**Lattice parameter a and density of states near the Fermi level of crystals of space group Amm2 that contain nitrogen**

For 7 crystals of space group Amm2 that contain nitrogen, the table gives lattice parameter a and density of states near the Fermi level. The values come from AM05 calculations that I run in VASP 6.6.1. The mean atomic mass is taken from the formula, not from the calculations.

```
crystal	mean atomic mass (u)	a (Å)	DOS within 0.2 eV of the Fermi level (states/eV per atom)
TiNb2CN2	46	2.81	0.7
Nb2WCN2	68	2.85	0.1
TaNb2CN2	68	2.86	0.4
Ta2VCN2	75	2.88	0.2
Ta2NbCN2	82	2.90	0.2
Nb2VCN2	46	2.79	0.5
Ta2MoCN2	83	2.87	0.2
```

Nb2VCN2 has the smallest lattice parameter a, 2.79 Å, and Ta2NbCN2 the largest, 2.90 Å. As a rule, though not a strict one, a crystal with a larger lattice parameter a also has a higher mean atomic mass. Against this tendency, Ta2VCN2 has a larger lattice parameter a than Ta2MoCN2 (2.88 Å against 2.87 Å) and yet a lower mean atomic mass (75 u against 83 u). The mean lattice parameter a is 2.88 Å among the crystals that contain tantalum (there are 4) and 2.82 Å among the others.